Crystals that contain selenium and their calculated minimum direct gap and formation energy

For 14 crystals that contain selenium, the minimum direct gap and formation energy listed in the table are results of calculations carried out with GPAW 26.7.0 at the PBEsol level.

```
crystal	structure	minimum direct gap (eV)	formation energy (eV/atom)
Ta2Se5	Pbam	0.365	-0.36
Mg2CdWSe6	Imm2	0.277	-0.41
CaYScTe2Se2	P2/m	0.508	-1.62
Rb4TiSe4	P-43m	2.255	-1.16
Mg4Te2SeS	Cm	1.522	-1.03
Mg2PbSe3	P-3m1	1.177	-0.99
Bi2Se3	Pnma	0.905	-0.36
Na3AlGeSe	Ima2	0.689	-0.45
Li3AgSe2	Cmme	1.420	-0.65
Nb2ZnCdSe7	C2	0.356	-0.42
K2SnSe3	P-1	1.618	-0.86
Cd5HgSe3S3	Cm	0.438	-0.53
Sr3SeO2	I4/mmm	2.265	-2.28
Pb4TeSe3	C2/m	0.258	-0.48
```

The data suggest that the formation energy is generally lower in crystals whose minimum direct gap is larger. One pair that goes against it is Bi2Se3 and Pb4TeSe3. Although Bi2Se3 has the larger minimum direct gap, 0.905 eV compared with 0.258 eV, its formation energy of -0.36 eV/atom is higher than the -0.48 eV/atom of Pb4TeSe3. With almost matching minimum direct gaps of 2.255 eV and 2.265 eV, Rb4TiSe4 and Sr3SeO2 nonetheless differ distinctly in formation energy (-1.16 eV/atom versus -2.28 eV/atom).